# Values of elastic constant C13, shear modulus, Debye temperature and minimum optical phonon frequency for crystals of space group P-3m1

Each row of the table is one of 13 crystals of space group P-3m1. The columns hold elastic constant C13, shear modulus, Debye temperature and minimum optical phonon frequency, and these were computed in MACE with MACE-MPA-0.

```
crystal,C13 (GPa),shear modulus (GPa),elastic Debye temperature (K),min. optical phonon at Γ (cm⁻¹)
Ba3CaRu2S9,52.53,14,211.6,-129.35
NiCu3Pt2,112.55,70,322.2,45.35
YGaCu2O4,85.82,30,333.5,39.38
LuIn2BiO6,104.00,52,346.5,43.55
MgHfIn2O6,126.61,43,359.7,80.31
CoCuPd,94.96,67,371.7,52.49
Ta2Co3Si4,145.61,62,373.6,77.56
KBa2Ta3O9,119.43,84,448.8,93.40
Co2Cu,86.01,87,463.8,106.16
LaYSc2O6,104.69,62,493.1,81.03
HfV2O6,209.07,78,518.3,91.03
Ti2MoN3,211.52,103,616.7,104.25
NbCrMo2N4,252.81,172,707.4,114.65
```

The Debye temperature and the elastic constant C13 tend to move together. A crystal with a higher Debye temperature usually has a higher elastic constant C13 as well. Not every pair fits. Compare Co2Cu (Debye temperature 463.8 K, elastic constant C13 86.01 GPa) with NiCu3Pt2 (Debye temperature 322.2 K, elastic constant C13 112.55 GPa). The Debye temperature is higher for Co2Cu, and yet the elastic constant C13 is lower. For the elastic constant C13, the two ends of the range are NbCrMo2N4 and Ba3CaRu2S9. NbCrMo2N4 sits at the top with 252.81 GPa, and Ba3CaRu2S9 sits at the bottom with 52.53 GPa. Of the crystals in the table, 4 contain copper. These have a mean elastic constant C13 of 94.83 GPa. The other crystals have a mean of 147.36 GPa.

In this table, a negative phonon frequency stands for an imaginary one. An imaginary frequency means the structure is not stable in this form.